To get a feel for how such data can be read, we start from a table of 7 crystals of space group I-4. Their volumes per atom were calculated with HSE06 in VASP. The mean atomic mass is listed only for comparison, since it can be found from the formula without any calculation.

\begin{tabular}{lrr}
\hline
crystal & mean atomic mass (u) & volume per atom (Å³) \\
\hline
Al2CuAgTe4 & 92 & 29.1 \\
ZnCuAgSnSe4 & 84 & 25.0 \\
Cu2ZnSnSe4 & 78 & 23.4 \\
ZnCuAgSnS4 & 60 & 21.6 \\
Be2SiSnAs4 & 58 & 20.4 \\
ZnCuAgSiS4 & 49 & 19.6 \\
Be2SiGeAs4 & 52 & 19.2 \\
\hline
\end{tabular}

- There is a clear trend between the volume per atom and the mean atomic mass. On the whole, the crystals with a larger volume per atom also show a higher mean atomic mass.
- We should not expect the rule to hold for every pair. For ZnCuAgSiS4 and Be2SiGeAs4, the volume per atom values are 19.6 Å³ and 19.2 Å³, so ZnCuAgSiS4 has the larger one, but the mean atomic mass values are 49 u and 52 u, and the mean atomic mass of ZnCuAgSiS4 is lower.
- Averaged over the 3 crystals that contain silicon, the volume per atom is 19.7 Å³. For all the other crystals, the average is 24.8 Å³.